For 11 crystals of space group P3m1, the mean nearest-neighbour distance and formation energy below were calculated with PBE in VASP. Whether all these crystals can be made is not shown by such calculations, and some of them exist only on paper.

```
crystal     mean nearest-neighbour distance (Å)  formation energy (eV/atom)
YScTi2O6                                 2.1519                       −3.06
ZrTi3Nb2N6                               2.1643                       −1.48
Ga4AsP3                                  2.4000                       −0.39
Mg8TeSe3S4                               2.5193                       −1.26
MnCd2SeS2                                2.5360                       −0.57
Co8Ag3Ir3                                2.5494                        0.20
ZnCd2TeSe2                               2.6160                       −0.58
Cd3HgSe2S2                               2.6163                       −0.51
Ir3Ru7                                   2.6594                       −0.03
ZrHfTi2Re8                               2.7121                       −0.30
Ir3Mo7                                   2.7569                        0.04
```

As a tendency, the formation energy is higher where the mean nearest-neighbour distance is larger. The tendency does not hold for ZnCd2TeSe2 against Ga4AsP3. With a mean nearest-neighbour distance of 2.6160 Å against 2.4000 Å, ZnCd2TeSe2 still has a formation energy of −0.58 eV/atom, which is lower than the −0.39 eV/atom of Ga4AsP3. Likewise, ZrHfTi2Re8 has a larger mean nearest-neighbour distance than Co8Ag3Ir3, 2.7121 Å compared with 2.5494 Å, and still its formation energy is lower, −0.30 eV/atom compared with 0.20 eV/atom.